## Calculated bulk modulus and shortest interatomic distance of crystals that contain aluminium

For 10 crystals that contain aluminium, we collect here the bulk modulus and shortest interatomic distance as calculated with PBEsol using the unnamed code.

```
crystal  structure  bulk modulus (GPa)  shortest distance (Å)
Ti3Al     P6_3/mmc                 122                   2.79
Al12W         Im-3                  97                   2.71
TiAl3       I4/mmm                 111                   2.70
TiAl2         Cmmm                 115                   2.70
AlRh     CsCl type                 212                   2.57
Nb3Al        Pm-3n                 171                   2.57
Nb2AlC    P6_3/mmc                 183                   2.17
Ti4AlN3   P6_3/mmc                 211                   2.05
MgAl2O4     spinel                 190                   1.92
Cr2AlB2       Cmmm                 241                   1.75
```

Looking down the table, the crystals with a higher bulk modulus mostly show a smaller shortest interatomic distance. Still, there are departures from the trend, such as Ti3Al and TiAl3. Here Ti3Al has the higher bulk modulus, at 122 GPa against 111 GPa, while its shortest interatomic distance is larger, at 2.79 Å against 2.70 Å. The tendency fails for AlRh and MgAl2O4 too. Here AlRh is the one with the higher bulk modulus, 212 GPa as opposed to 190 GPa, while its shortest interatomic distance is larger than that of MgAl2O4 (2.57 Å and 1.92 Å).